**A table of shear modulus and longitudinal speed of sound for crystals of four elements**

This table covers 11 crystals of four elements. For each, it gives the shear modulus and longitudinal speed of sound, calculated with PET-OMat-S in UPET.

| crystal | structure | shear modulus (GPa) | longitudinal speed of sound (km/s) |
|---|---|---|---|
| NbW3C2N2 | Pmm2 | 235 | 7.0 |
| Al3GaB2N6 | P31m | 137 | 10.2 |
| NbVCN | P3m1 | 131 | 8.1 |
| Al4NiCuIr2 | Cmmm | 79 | 5.4 |
| Mg2Mn6CN | P4/mmm | 61 | 5.6 |
| Co2Ni6Si3Ge | P3m1 | 55 | 5.9 |
| Be2SiGeAs4 | I-4 | 53 | 5.7 |
| AlIn7Sb2P6 | Pm | 27 | 4.3 |
| AlGa2InS6 | R3 | 25 | 5.3 |
| SrCa5Li3Pt3 | Cm | 13 | 3.1 |
| Mg2ZnTe2S | P3m1 | 13 | 3.9 |

Crystals with a higher shear modulus tend to have a higher longitudinal speed of sound. Compare Al4NiCuIr2 with Co2Ni6Si3Ge. The shear modulus of Al4NiCuIr2 is higher, at 79 GPa against 55 GPa. But its longitudinal speed of sound is lower, at 5.4 km/s against 5.9 km/s. The mean longitudinal speed of sound is 7.7 km/s among the 4 crystals that contain nitrogen and 4.8 km/s among the remaining ones. The longitudinal speed of sound ranges from 3.1 km/s for SrCa5Li3Pt3 to 10.2 km/s for Al3GaB2N6.